## Computed mean nearest-neighbour distance, elastic constant C12 and elastic constant C33 of selected crystals that contain cobalt

We calculated the mean nearest-neighbour distance, elastic constant C12 and elastic constant C33 of 12 crystals that contain cobalt with MACE-MPA-0, using MACE. The results are summarized in the table.

\begin{tabular}{lrrrr}
\hline
crystal & structure & mean nearest-neighbour distance (Å) & C12 (GPa) & C33 (GPa) \\
\hline
Al2CoAg & P4mm & 2.50 & 125.6 & 146.81 \\
Co3PtGeS2 & R-3m & 2.29 & 82.1 & 164.36 \\
AlCdCoRu & P4mm & 2.58 & 83.2 & 177.75 \\
VCoNiSi3 & R3m & 2.34 & 106.5 & 233.87 \\
AlCo4Ge3 & R3 & 2.37 & 117.7 & 281.21 \\
Y2CoO4 & I4/mmm & 2.04 & 79.8 & 285.81 \\
Ti4FeCoIr2 & R-3m & 2.63 & 145.1 & 290.92 \\
TiNbCo6 & P-6m2 & 2.50 & 164.0 & 321.44 \\
InFeCo4NiSb & R-3m & 2.53 & 136.6 & 322.90 \\
CoPt & WC type & 2.65 & 191.2 & 357.17 \\
Co3Ni2Pd & P3m1 & 2.48 & 141.3 & 373.73 \\
CoMoSi2 & P4/mmm & 2.47 & 182.1 & 450.69 \\
\hline
\end{tabular}

The elastic constant C33 is highest for CoMoSi2 and lowest for Al2CoAg, with values of 450.69 GPa and 146.81 GPa. As a rule, the elastic constant C33 is higher where the elastic constant C12 is higher, though the trend is not strict. Compare Al2CoAg with Y2CoO4: the elastic constant C12 is 125.6 GPa for Al2CoAg and 79.8 GPa for Y2CoO4, so Al2CoAg has the higher elastic constant C12. Its elastic constant C33, however, is lower, 146.81 GPa against 285.81 GPa. The mean elastic constant C33 is 201.92 GPa among the 3 crystals that contain aluminium and 311.21 GPa among those that do not.